For 6 point defects in crystals that contain oxygen, the outward shift of the neighbours and maximum atomic spin moment listed here were calculated with PBE, using the unnamed code.

```
crystal,crystal structure,defect,mean outward shift of neighbours (Å),max. spin moment of an atom (μB)
La2AlFeO6,R-3,"Fe-on-La antisite, cell of 40 atoms",-0.4,3.804
Zn5CoO6,Cm,"Co-on-Zn antisite (site 1 of 5), cell of 36 atoms",0.0,2.364
Zr3Hf3N4O6,Cm,"Zr vacancy (site 3 of 3), cell of 31 atoms",0.1,0.941
Na6MgO4,P6_3mc,"Mg vacancy, cell of 43 atoms",0.2,0.504
La4Ti3O12,R-3,"La vacancy (6-fold site), cell of 37 atoms",0.2,0.445
Ga3InO6,R3,"Ga vacancy (site 1 of 3), cell of 39 atoms",0.2,0.436
```

As a rule, the maximum atomic spin moment tends to be smaller where the outward shift of the neighbours is larger.